The surface energy and mean nearest-neighbour distance given below for 11 films that contain magnesium come from calculations with SevenNet-0 in SevenNet.

| crystal | crystal structure | film | surface energy (J/m²) | mean nearest-neighbour distance (Å) |
|---|---|---|---|---|
| MgZnF4(100) | Cmmm | 10.1 Å | 0.466 | 2.00 |
| K2MgCl4(100) | I4/mmm | 12.3 Å | 0.181 | 2.69 |
| La2MgTiO6(010) | P2_1/c | 11.3 Å | 0.960 | 2.04 |
| MgZnSeS(11-20) | P3m1 | 10.0 Å | 0.427 | 2.40 |
| MgCuO2(100) | Pmn2_1 | 8.3 Å | 0.922 | 1.92 |
| Mg5ZnO6(010) | Cmmm | 12.7 Å | 0.842 | 2.12 |
| Mg2SeS(010) | Pmmn | 10.6 Å | 0.265 | 2.61 |
| MgSc(110) | CsCl type | 7.6 Å | 0.818 | 3.06 |
| Mg3P2(11-20) | P-3m1 | 6.2 Å | 0.849 | 2.56 |
| MgGeN2(11-20) | P3m1 | 6.4 Å | 1.087 | 1.86 |
| BaMg2Pb2(100) | P4/nmm | 7.4 Å | 0.383 | 3.08 |

At one end of the range sits MgGeN2(11-20), whose surface energy is 1.087 J/m², and at the other end sits K2MgCl4(100), with 0.181 J/m². The surface energy tends to run against the mean nearest-neighbour distance, being lower for most crystals whose mean nearest-neighbour distance is larger. Mg3P2(11-20) and MgZnF4(100) run against this tendency. Although the mean nearest-neighbour distance of Mg3P2(11-20) is larger, 2.56 Å as against 2.00 Å, its surface energy (0.849 J/m²) is higher than that of MgZnF4(100) (0.466 J/m²). Although the mean nearest-neighbour distance is almost identical for MgSc(110) (3.06 Å) and BaMg2Pb2(100) (3.08 Å), the surface energy is 0.818 J/m² for the former and 0.383 J/m² for the latter.